### Degree of spin polarisation near the Fermi level and density of states near the Fermi level across a set of crystals of space group P4/mmm that contain oxygen

We calculated the degree of spin polarisation near the Fermi level and density of states near the Fermi level of 9 crystals of space group P4/mmm that contain oxygen with LDA, running the calculations in VASP. The table gathers the results. The structures used here were relaxed beforehand with PBEsol, another method. The mean atomic mass was not calculated in the usual sense. You can get it from the formula alone.

```
crystal,degree of spin polarisation (%),mean atomic mass (u),DOS within 0.2 eV of the Fermi level (states/eV per atom)
MgFeO2,59.72,28.0,0.483
MgMnO2,31.99,27.8,0.314
MgCoO2,74.97,28.8,0.756
Ce2AlRuO6,81.67,50.4,1.407
Sr2VCoO6,59.85,38.1,0.433
Ba2MnFeO6,44.35,48.1,0.425
Sr2TaRuO6,11.34,55.3,0.362
Zr2FePbO6,100.00,54.1,0.521
TiNbO4,66.54,34.1,0.705
```

There is a tendency here, though not a strict law. A higher density of states near the Fermi level generally goes with a higher degree of spin polarisation near the Fermi level. The trend breaks for MgCoO2 and Zr2FePbO6: MgCoO2 has a higher density of states near the Fermi level (0.756 states/eV per atom, against 0.521 states/eV per atom for Zr2FePbO6), but the degree of spin polarisation near the Fermi level of MgCoO2 is lower, at 74.97 % against 100.00 %. Start by finding the ends of the range. Zr2FePbO6 has the highest degree of spin polarisation near the Fermi level in the table, 100.00 %, and Sr2TaRuO6 has the lowest degree of spin polarisation near the Fermi level, 11.34 %.

Keep in mind that such calculations cannot show whether every one of these crystals can be made, and some are known only on paper.